The table lists density of states near the Fermi level and change in volume per atom for 6 point defects in crystals that contain thallium. All values were calculated with PBEsol in the unnamed plane-wave code.

| crystal | crystal structure | defect | DOS within 0.4 eV of the Fermi level (states/eV per atom) | change in volume (%) |
|---|---|---|---|---|
| Th3Tl5 | Cmcm | Sn-doped, cell of 32 atoms | 0.63 | -0.16 |
| AlTlNi6N2 | P4/mmm | 16.7% Zn | 0.59 | 6.47 |
| VTl2CS | P-6m2 | N-doped, cell of 35 atoms | 0.49 | -0.23 |
| TlCu2Te2 | I4/mmm | 10% Ni | 0.37 | -0.87 |
| NaIn2TlC2 | P-6m2 | Zn-doped, cell of 24 atoms | 0.28 | -1.07 |
| TlBAsP | R3m | 14.3% Ge | 0.18 | -0.97 |

A larger change in volume per atom mostly goes with a higher density of states near the Fermi level. AlTlNi6N2 with 16.7% Zn does not follow this. Its change in volume per atom is larger than that of Sn-doped Th3Tl5, 6.47 % against -0.16 %. Yet its density of states near the Fermi level is lower: 0.59 states/eV per atom against 0.63 states/eV per atom. AlTlNi6N2 with 16.7% Zn has the largest change in volume per atom in the table, 6.47 %. The smallest change in volume per atom belongs to Zn-doped NaIn2TlC2, with -1.07 %.